A table of minimum direct gap, density and mean nearest-neighbour distance for crystals that contain aluminium

Using HISS in the unnamed code, we calculated the minimum direct gap, density and mean nearest-neighbour distance of 9 crystals that contain aluminium, and the results are listed below. Mean atomic mass needs no calculation of the crystal. It is fixed by the formula.

| crystal | structure | minimum direct gap (eV) | mean atomic mass (u) | density (g/cm³) | mean nearest-neighbour distance (Å) |
|---|---|---|---|---|---|
| Al2O3 | R-3c | 9.7 | 20.39 | 4.0 | 1.8465 |
| AlGa2Au3O6 | C2/m | 2.5 | 71.11 | 10.2 | 1.9713 |
| AlGaAu2O4 | R-3m | 2.9 | 69.33 | 10.1 | 1.9843 |
| Li3AlGa2O6 | P-31m | 8.1 | 23.60 | 4.6 | 1.9847 |
| AlCuS2 | I-42d | 3.7 | 38.66 | 3.5 | 2.2721 |
| Al2Au2SeS3 | C2 | 2.9 | 77.88 | 6.0 | 2.3084 |
| ZnAlCuSe3 | Cm | 2.3 | 65.47 | 4.9 | 2.3883 |
| Al2Ru | Fddd | 1.9 | 51.68 | 6.4 | 2.5487 |
| Zn2AlAuTe4 | I-42m | 2.1 | 108.14 | 6.2 | 2.6404 |

On the whole, mean nearest-neighbour distance and minimum direct gap pull in opposite directions here: where the mean nearest-neighbour distance is larger, the minimum direct gap is usually smaller. Exceptions exist. Take AlCuS2: its mean nearest-neighbour distance, 2.2721 Å, is larger than that of AlGa2Au3O6, 1.9713 Å. Yet its minimum direct gap, 3.7 eV, is larger than that of AlGa2Au3O6, 2.5 eV.